**Work function, surface energy and mean nearest-neighbour distance: results for films that contain titanium**

This table covers 14 films that contain titanium. Listed are work function, surface energy and mean nearest-neighbour distance, calculated at the PBEsol level with GPAW 26.7.0.

| crystal | crystal structure | film | work function (eV) | surface energy (J/m²) | mean nearest-neighbour distance (Å) |
|---|---|---|---|---|---|
| TiTaC(11-20) | R3m | 6.2 Å | 3.4 | 3.5 | 2.08 |
| TiNbN2(001) | I4_1/amd | 10.7 Å | 3.1 | 1.4 | 2.09 |
| TiC(001) | rock salt | 4.3 Å | 3.9 | 2.0 | 2.09 |
| TiTaC2(110) | P4/mmm | 8.8 Å | 3.9 | 1.8 | 2.12 |
| TiAlCo2(110) | P4/mmm | 4.1 Å | 4.6 | 2.1 | 2.39 |
| Ti2SiGe(11-20) | P-6m2 | 3.5 Å | 4.5 | 1.6 | 2.48 |
| TiSiGe(001) | P2/c | 4.2 Å | 3.9 | 2.0 | 2.49 |
| ZrTiSi4(001) | P2/c | 8.5 Å | 4.1 | 2.3 | 2.52 |
| TiCu(100) | P4/nmm | 7.7 Å | 3.6 | 2.3 | 2.54 |
| TiNbSi2Ge2(100) | C2 | 8.5 Å | 4.3 | 1.9 | 2.55 |
| TiGe2(001) | Fddd | 6.5 Å | 4.1 | 1.8 | 2.64 |
| TiMo(010) | Cmmm | 9.2 Å | 4.7 | 2.4 | 2.64 |
| TiZn(110) | CsCl type | 10.9 Å | 4.3 | 2.1 | 2.68 |
| TiAu4(110) | I4/m | 4.6 Å | 4.8 | 1.4 | 2.72 |

Work function and mean nearest-neighbour distance tend to rise together: where work function is larger, mean nearest-neighbour distance is usually larger. Compare TiAlCo2(110) and TiGe2(001): TiAlCo2(110) has the larger work function (4.6 eV, 4.1 eV), yet its mean nearest-neighbour distance of 2.39 Å is smaller than that of TiGe2(001), 2.64 Å. Work function is largest for TiAu4(110) (4.8 eV) and smallest for TiNbN2(001) (3.1 eV). The 3 crystals that contain carbon have a mean work function of 3.7 eV. The others average 4.2 eV.